# Volume per atom and density of crystals of space group Cmcm, calculated values

I computed the volume per atom and density for 7 crystals of space group Cmcm with PBE, using VASP, and collect the results in the following table. Unlike the other columns, the mean atomic mass comes from the formula and not from any calculation.

```
crystal	mean atomic mass (u)	volume per atom (Å³)	density (g/cm³)
BP	21	13.33	2.60
Nb2WSe5	96	25.93	6.12
PbS	120	27.47	7.23
PbSe	143	30.18	7.87
PbTe	167	35.80	7.76
Ca	40	42.44	1.57
MgC	18	10.32	2.92
```

The density is highest for PbSe, with 7.87 g/cm³, and lowest for Ca, with 1.57 g/cm³. In most cases, the crystal with the higher density also has the higher mean atomic mass. Not every pair follows this. For MgC the density is 2.92 g/cm³ and for Ca it is 1.57 g/cm³, so MgC has the higher density, yet the mean atomic mass of MgC, 18 u, is lower than that of Ca, 40 u. I find Ca less dense than MgC despite its heavier atoms. This follows from the room each atom occupies, 42.44 Å³ in Ca against 10.32 Å³ in MgC. I find no steady trend in the density as one element is replaced by the next heavier one in its group: PbS 7.23 g/cm³, PbSe 7.87 g/cm³, PbTe 7.76 g/cm³. The mean density is 7.62 g/cm³ among the 3 crystals that contain lead and 3.30 g/cm³ among the others. Measured volumes are usually slightly smaller than those from PBE, and measured densities correspondingly slightly higher.